# Volume per atom and density of crystals that contain antimony

The table below lists the volume per atom and density of 7 crystals that contain antimony, calculated with PBE in VASP. The mean atomic mass column needs no calculation of the crystal. The formula fixes it.

```
crystal,structure,mean atomic mass (u),volume per atom (Å³),density (g/cm³)
LaHfSb3,cubic perovskite,136.5,39.62,5.7
ScSbTe4,P4/mmm,112.9,31.77,5.9
BiSb2O2,P4/mbm,96.9,25.17,6.4
AlIn2Sb2As,P6/mmm,95.8,41.56,3.8
ZnSb2C,I-42d,80.2,22.04,6.0
K2SiSb3,R-3m,78.6,29.62,4.4
SbP3,P31m,53.7,43.33,2.1
```

There is a clear tendency in the table. Crystals whose density is higher usually have a volume per atom that is smaller. K2SiSb3 and LaHfSb3 break the rule: LaHfSb3 has a higher density (5.7 g/cm³ against 4.4 g/cm³) and still a larger volume per atom (39.62 Å³ against 29.62 Å³). Why is LaHfSb3 denser than K2SiSb3 when its atoms take up more room? Density is mean atomic mass divided by volume per atom, and the mean atomic mass of LaHfSb3 is 136.5 u, compared with 78.6 u for K2SiSb3. That explains it. The largest volume per atom in the table belongs to SbP3 (43.33 Å³), the smallest to ZnSb2C (22.04 Å³).